### A table of Debye temperature and minimum optical phonon frequency for crystals that contain titanium

We begin with a table of 7 crystals that contain titanium. It shows the Debye temperature and minimum optical phonon frequency of each crystal, calculated in SevenNet 0.13.0 with SevenNet-l3i5.

<table>
<tr><th>crystal</th><th>elastic Debye temperature (K)</th><th>min. optical phonon at Γ (cm⁻¹)</th></tr>
<tr><td>HfTiMo2Si8 (Pm)</td><td>388.61</td><td>91</td></tr>
<tr><td>Li2TiAl (Heusler)</td><td>391.62</td><td>174</td></tr>
<tr><td>TiBiO3 (cubic perovskite)</td><td>368.04</td><td>-125</td></tr>
<tr><td>HfTi2WSi4 (Pm)</td><td>388.23</td><td>105</td></tr>
<tr><td>HfTi2C3 (I4/mmm)</td><td>693.92</td><td>165</td></tr>
<tr><td>TiAl2W3C2 (P3m1)</td><td>346.42</td><td>41</td></tr>
<tr><td>Hf2TiC3 (Immm)</td><td>600.08</td><td>131</td></tr>
</table>

In most cases, a crystal whose Debye temperature is higher also has a minimum optical phonon frequency that is higher. The tendency does not hold for every pair. Compare HfTiMo2Si8 and HfTi2WSi4: HfTiMo2Si8 has the higher Debye temperature (388.61 K against 388.23 K), while its minimum optical phonon frequency is lower (91 cm⁻¹ against 105 cm⁻¹). Of the crystals in the table, 3 contain carbon. Their mean Debye temperature is 546.81 K, whereas the remaining crystals have a mean of 384.12 K. The table lists phonon frequencies, and by convention an imaginary frequency is written as a negative number. When one appears, we conclude that the structure, in this form, is not stable.